### Electron affinity and minimum direct gap across films with (010) faces that contain selenium

Using GPAW with r2SCAN, we obtained the electron affinity and minimum direct gap of 8 films with (010) faces that contain selenium, listed in the table below.

| crystal | crystal structure | film | electron affinity (eV) | minimum direct gap (eV) |
|---|---|---|---|---|
| Zn5Te4Se(010) | Cm | 8.5 Å | 3.2 | 2.320 |
| Ge2TeSe(010) | Cm | 8.1 Å | 4.1 | 1.161 |
| ZnCd2Te2Se(010) | Imm2 | 4.4 Å | 3.6 | 1.879 |
| KSeCN(010) | Pbcm | 16.7 Å | 1.6 | 4.203 |
| Zn2BeSeS2(010) | Imm2 | 11.1 Å | 2.9 | 3.179 |
| LiInSe2(010) | Pna2_1 | 12.6 Å | 4.0 | 2.288 |
| MgZn2Se3(010) | Imm2 | 6.1 Å | 3.7 | 2.741 |
| MgCd2Te2Se(010) | Cm | 4.5 Å | 3.3 | 2.707 |

As the electron affinity grows, the minimum direct gap tends to fall, though not in every case. An exception appears between MgZn2Se3(010) (electron affinity 3.7 eV, minimum direct gap 2.741 eV) and Zn5Te4Se(010) (electron affinity 3.2 eV, minimum direct gap 2.320 eV). The electron affinity is larger for MgZn2Se3(010), but its minimum direct gap is larger.